Crystals of space group C2/c and their calculated minimum direct gaps

This entry collects the minimum direct gaps of 8 crystals of space group C2/c. The values are results of PBE0@PBE calculations performed with GPAW 26.7.0. Before these calculations, the structures were relaxed with a different method, r2SCAN. The mean atomic mass is not a result of the calculations. It follows directly from the chemical formula.

```json
[
  {"crystal": "Sr3Si2Sb4", "mean atomic mass (u)": 89.6, "minimum direct gap (eV)": 1.67},
  {"crystal": "Sr3Si2As4", "mean atomic mass (u)": 68.7, "minimum direct gap (eV)": 2.22},
  {"crystal": "Sr3Si2P4", "mean atomic mass (u)": 49.2, "minimum direct gap (eV)": 2.52},
  {"crystal": "CaC2", "mean atomic mass (u)": 21.4, "minimum direct gap (eV)": 4.81},
  {"crystal": "NaMgAlO3", "mean atomic mass (u)": 20.4, "minimum direct gap (eV)": 5.05},
  {"crystal": "CaZnSi2O6", "mean atomic mass (u)": 25.8, "minimum direct gap (eV)": 7.26},
  {"crystal": "CaMgSi2O6", "mean atomic mass (u)": 21.7, "minimum direct gap (eV)": 7.81},
  {"crystal": "SiO2", "mean atomic mass (u)": 20.0, "minimum direct gap (eV)": 8.74}
]
```

At the upper end of the range in minimum direct gap stands SiO2, with 8.74 eV. At the lower end stands Sr3Si2Sb4, with 1.67 eV. The minimum direct gap generally decreases as the mean atomic mass increases. Where the mean atomic mass is higher, the minimum direct gap is for the most part smaller. The tendency does not hold for CaZnSi2O6 and CaC2. With a mean atomic mass of 25.8 u, CaZnSi2O6 lies above CaC2 at 21.4 u, yet the minimum direct gap of CaZnSi2O6 is larger, with 7.26 eV against 4.81 eV. Although the mean atomic mass of CaC2 (21.4 u) is close to that of CaMgSi2O6 (21.7 u), their minimum direct gaps differ markedly: 4.81 eV against 7.81 eV. A steady decline in the minimum direct gap is seen as one element moves down its group: Sr3Si2P4 2.52 eV, Sr3Si2As4 2.22 eV, Sr3Si2Sb4 1.67 eV. Of the crystals listed, 3 contain strontium. Their mean minimum direct gap is 2.14 eV, compared with 6.73 eV for the others.